### Crystals that contain potassium compared by density, Young's modulus and longitudinal speed of sound

The table lists the density, Young's modulus and longitudinal speed of sound of 13 crystals that contain potassium, all calculated with PET-MAD-S 1.6 in UPET 0.3.1.

<table>
<tr><th>crystal</th><th>structure</th><th>density (g/cm³)</th><th>Young's modulus (GPa)</th><th>longitudinal speed of sound (km/s)</th></tr>
<tr><td>K4ZnAs2</td><td>R-3m</td><td>2.4</td><td>23</td><td>3.5</td></tr>
<tr><td>CsK3Cl4</td><td>Pm-3m</td><td>2.3</td><td>24</td><td>3.6</td></tr>
<tr><td>K2TaSbO6</td><td>P4/mmm</td><td>6.3</td><td>309</td><td>7.4</td></tr>
<tr><td>K4PdPt</td><td>R-3m</td><td>3.5</td><td>19</td><td>2.8</td></tr>
<tr><td>KSnP</td><td>P6_3mc</td><td>3.5</td><td>49</td><td>4.0</td></tr>
<tr><td>KTlCl2</td><td>P-3m1</td><td>4.0</td><td>25</td><td>2.8</td></tr>
<tr><td>KNaAu4</td><td>P6_3mc</td><td>10.9</td><td>66</td><td>3.1</td></tr>
<tr><td>KNaPdH4</td><td>I-4m2</td><td>2.5</td><td>24</td><td>3.5</td></tr>
<tr><td>K2TaVO6</td><td>P4/mmm</td><td>5.7</td><td>316</td><td>8.0</td></tr>
<tr><td>K6HgTe4</td><td>P6_3mc</td><td>3.6</td><td>18</td><td>2.6</td></tr>
<tr><td>KNa3Ga6</td><td>I4mm</td><td>3.6</td><td>38</td><td>3.7</td></tr>
<tr><td>K4PCl</td><td>P-6m2</td><td>2.0</td><td>18</td><td>3.5</td></tr>
<tr><td>K4CdSb2</td><td>R-3m</td><td>2.7</td><td>14</td><td>2.7</td></tr>
</table>

The density spans from 2.0 g/cm³ for K4PCl to 10.9 g/cm³ for KNaAu4. The density and the Young's modulus tend to move together. Where the density is higher, the Young's modulus is mostly higher too. An exception appears between K6HgTe4 (density 3.6 g/cm³, Young's modulus 18 GPa) and CsK3Cl4 (density 2.3 g/cm³, Young's modulus 24 GPa). The density is higher for K6HgTe4, but its Young's modulus is lower.